Table of density and mean nearest-neighbour distance for crystals of four elements

Calculated density and mean nearest-neighbour distance are given for 7 crystals of four elements. The calculations used MACE-MPA-0 and were run in MACE. The mean atomic mass requires no calculation beyond the formula of each crystal.

| crystal | structure | density (g/cm³) | mean nearest-neighbour distance (Å) | mean atomic mass (u) |
|---|---|---|---|---|
| BaCaMn2O6 | P-6m2 | 4.72 | 2.11 | 38 |
| YAlInN3 | P3m1 | 6.24 | 2.24 | 45 |
| ScCdS2Cl | P2/m | 3.47 | 2.58 | 51 |
| TiMnPb2O6 | P4/mmm | 8.25 | 2.12 | 61 |
| Hf2Nb3VN6 | P3m1 | 9.79 | 2.18 | 64 |
| LaBi2ClO4 | P4/mmm | 7.36 | 2.45 | 82 |
| TiPtSiGe | Pmn2_1 | 8.80 | 2.51 | 86 |

A higher mean atomic mass mostly goes with a higher density in this set. ScCdS2Cl and BaCaMn2O6 do not follow this tendency. ScCdS2Cl has the higher mean atomic mass (51 u against 38 u), but its density (3.47 g/cm³) is lower than that of BaCaMn2O6 (4.72 g/cm³). Density is mean atomic mass over volume per atom. The mean atomic mass of ScCdS2Cl is higher than that of BaCaMn2O6, but the volume per atom is larger, 24.595 Å³ against 13.475 Å³, and this makes ScCdS2Cl the less dense crystal. At the upper end of the density range is Hf2Nb3VN6 with 9.79 g/cm³. At the lower end is ScCdS2Cl with 3.47 g/cm³.